Crystals of space group P3m1 compared by volume per atom, density of states at the Fermi level, density of states near the Fermi level and density

For 6 crystals of space group P3m1 we computed the volume per atom, density of states at the Fermi level, density of states near the Fermi level and density at the PBE level in Quantum ESPRESSO 7.5. The results are given in the following table.

\begin{tabular}{lrrrr}
\hline
crystal & volume per atom (Å³) & DOS at the Fermi level (states/eV per atom) & DOS within 0.2 eV of the Fermi level (states/eV per atom) & density (g/cm³) \\
\hline
Ga2PN & 16.11 & 0.10 & 0.084 & 4.75 \\
B2SbN & 12.19 & 0.23 & 0.243 & 5.36 \\
Ga2SbP & 25.17 & 0.05 & 0.056 & 4.82 \\
SiC & 10.66 & 0.24 & 0.273 & 3.12 \\
Zr2HfCN2 & 12.31 & 0.31 & 0.301 & 9.02 \\
SiSn & 27.84 & 0.18 & 0.171 & 4.38 \\
\hline
\end{tabular}

Every crystal holds the same place in the table whether we sort by density of states near the Fermi level or by density of states at the Fermi level.